Using VASP with PBEsol, we obtained the band gap, density and effective hole mass of 14 crystals that contain oxygen, listed in the table below.

| crystal | structure | band gap (eV) | density (g/cm³) | hole mass (mₑ) |
|---|---|---|---|---|
| TiMnAl2O6 | R3 | 0.83 | 4.393 | 3.405 |
| Mg3Zn5O8 | Cm | 1.45 | 4.620 | 0.703 |
| Mg4GeSnO8 | P2/m | 3.09 | 4.729 | 1.704 |
| VAgSeO5 | Pbcm | 0.39 | 4.990 | 3.190 |
| BaSrMgO3 | Imm2 | 1.41 | 5.046 | 1.062 |
| TiZnO3 | Imma | 1.87 | 5.311 | 1.200 |
| YAl2InO6 | R3 | 3.37 | 5.385 | 1.561 |
| Zr3HfO8 | Cm | 4.42 | 5.498 | 3.550 |
| ZrGe3O8 | C2/m | 1.93 | 5.909 | 1.518 |
| NaTiSnBiO6 | R3 | 2.28 | 6.711 | 1.477 |
| Lu2GaInO6 | P-3m1 | 1.12 | 7.799 | 0.515 |
| YTlO3 | R32 | 1.11 | 7.838 | 1.926 |
| Sn2Bi2O7 | Fd-3m | 2.64 | 8.490 | 3.268 |
| Bi2O3 | P2_1/c | 2.13 | 9.540 | 1.258 |

Across the table, the effective hole mass and the band gap vary without a clear connection.